**Maximum atomic spin moment and maximum gap near the Fermi level for a set of point defects in crystals that contain oxygen**

The table below gives the maximum atomic spin moment and maximum gap near the Fermi level of 18 point defects in crystals that contain oxygen, calculated with PBEsol in SIESTA. For the structures themselves, I relied on an earlier relaxation with r2SCAN.

| crystal | crystal structure | defect | max. spin moment of an atom (μB) | max. gap near the Fermi level (eV) |
|---|---|---|---|---|
| CaWO4 | I4_1/a | Bi-doped, cell of 48 atoms | 0.248 | 3.6 |
| HfO2 | P2_1/c | 12.5% N | 0.582 | 2.8 |
| Ba2TaBiO6 | R-3 | Ta-on-Ba antisite, cell of 40 atoms | 0.165 | 1.7 |
| CaLi2SiO4 | I-42m | Ca vacancy, cell of 31 atoms | 0.288 | 5.4 |
| CaMo2PbO8 | I-4 | 12.5% Cl | 0.709 | 2.1 |
| BPO4 | I-4 | B vacancy, cell of 29 atoms | 0.586 | 6.6 |
| NbAlO4 | C2/m | Hf-doped, cell of 36 atoms | 0.626 | 3.2 |
| CaSO4 | Cmcm | Y-doped, cell of 48 atoms | 0.597 | 5.9 |
| In2Si2O7 | Fd-3m | Cd-doped, cell of 44 atoms | 0.102 | 1.9 |
| MgZn2O3 | R3 | Mg vacancy (site 2 of 2), cell of 23 atoms | 0.380 | 1.6 |
| ZrGeO4 | I4_1/a | Ta-doped, cell of 24 atoms | 0.642 | 3.3 |
| Ba2LaNbO6 | C2/m | 25% Sn | 0.078 | 3.0 |
| LiCr3O8 | Pnnm | Mg-doped, cell of 48 atoms | 2.607 | 0.6 |
| LiNbO3 | R3c | Pd-doped, cell of 40 atoms | 0.237 | 1.3 |
| SiO2 | P3_221 | F-doped, cell of 27 atoms | 0.650 | 2.7 |
| TaVO5 | P4/nmm | Ti-doped, cell of 28 atoms | 0.087 | 1.9 |
| LaAlO3 | R-3c | 12.5% Ru | 0.703 | 2.0 |
| WSnO4 | P2_13 | Al-doped, cell of 24 atoms | 0.645 | 2.0 |

The maximum gap near the Fermi level does not follow the maximum atomic spin moment in any clear way here. The maximum atomic spin moment is largest for Mg-doped LiCr3O8 and smallest for Ba2LaNbO6 with 25% Sn, at 2.607 μB and 0.078 μB.